## Crystals that contain yttrium and their computed degree of spin polarisation near the Fermi level and density of states near the Fermi level

We calculated degree of spin polarisation near the Fermi level and density of states near the Fermi level for 10 crystals that contain yttrium. The method was PBE, and the program was VASP 6.6.1. The formula of each crystal fixes its mean atomic mass. The calculations play no part in it.

| crystal | structure | degree of spin polarisation (%) | mean atomic mass (u) | DOS within 0.2 eV of the Fermi level (states/eV per atom) |
|---|---|---|---|---|
| YCoO3 | cubic perovskite | 72.27 | 39.2 | 0.811 |
| CsYV2O6 | P4/mmm | 85.91 | 42.0 | 0.410 |
| BaYFeCuO5 | P4mm | 11.30 | 47.3 | 0.205 |
| La2YTiO6 | P3m1 | 99.99 | 51.1 | 0.220 |
| PrYAl4 | F-43m | 61.32 | 56.3 | 1.712 |
| YCo5 | P6/mmm | 79.36 | 63.9 | 1.592 |
| YFeCu | Imma | 51.61 | 69.4 | 1.162 |
| Y2TiGe2 | P4/mbm | 33.96 | 74.2 | 0.829 |
| YFeTe3 | cubic perovskite | 58.72 | 105.5 | 1.393 |
| NdY | R-3m | 60.47 | 116.6 | 3.602 |

Crystals with a higher density of states near the Fermi level mostly have a higher mean atomic mass as well. The tendency does not hold for PrYAl4 and Y2TiGe2. PrYAl4 has a higher density of states near the Fermi level (1.712 states/eV per atom vs. 0.829 states/eV per atom). Its mean atomic mass is nonetheless lower (56.3 u vs. 74.2 u). YCoO3 likewise runs against the tendency when compared with BaYFeCuO5. The density of states near the Fermi level of YCoO3 is 0.811 states/eV per atom, which is higher than the 0.205 states/eV per atom of BaYFeCuO5. Its mean atomic mass, however, is 39.2 u and thus lower than 47.3 u. The mean density of states near the Fermi level is 0.411 states/eV per atom among the 4 crystals that contain oxygen. It is 1.715 states/eV per atom among the others. For the density of states near the Fermi level, BaYFeCuO5 marks the low end of the table and NdY the high end.